## A table of density of states near the Fermi level and formation energy for crystals of two elements

Every value in the table below is a calculated one: VASP was used with LAK to obtain the density of states near the Fermi level and formation energy of 11 crystals of two elements.

| crystal | DOS within 0.2 eV of the Fermi level (states/eV per atom) | formation energy (eV/atom) |
|---|---|---|
| Cu2Pt3 (P-3m1) | 1.288 | 0.03 |
| TaRu2 (P6_422) | 1.229 | -0.09 |
| Pt7Sn (Fm-3m) | 1.135 | -0.17 |
| PdSb (zinc blende) | 0.772 | -0.09 |
| YTe (rock salt) | 0.587 | -1.30 |
| VAl (WC type) | 0.565 | -0.25 |
| TaPd (P4/nmm) | 0.463 | -0.31 |
| HfSi (Cmmm) | 0.422 | -0.33 |
| Cu3Pt (Cu3Au type) | 0.388 | -0.20 |
| Ga2Pd (antifluorite) | 0.369 | -0.35 |
| CaSi2 (CdI2 type) | 0.120 | -0.31 |

The formation energy is highest for Cu2Pt3 (0.03 eV/atom) and lowest for YTe (-1.30 eV/atom). Crystals with a higher density of states near the Fermi level tend to have a higher formation energy as well, although the trend is not strict. YTe and Cu3Pt are an example that does not fit. Although the density of states near the Fermi level of YTe is higher (0.587 states/eV per atom, versus 0.388 states/eV per atom for Cu3Pt), its formation energy is lower (-1.30 eV/atom, versus -0.20 eV/atom).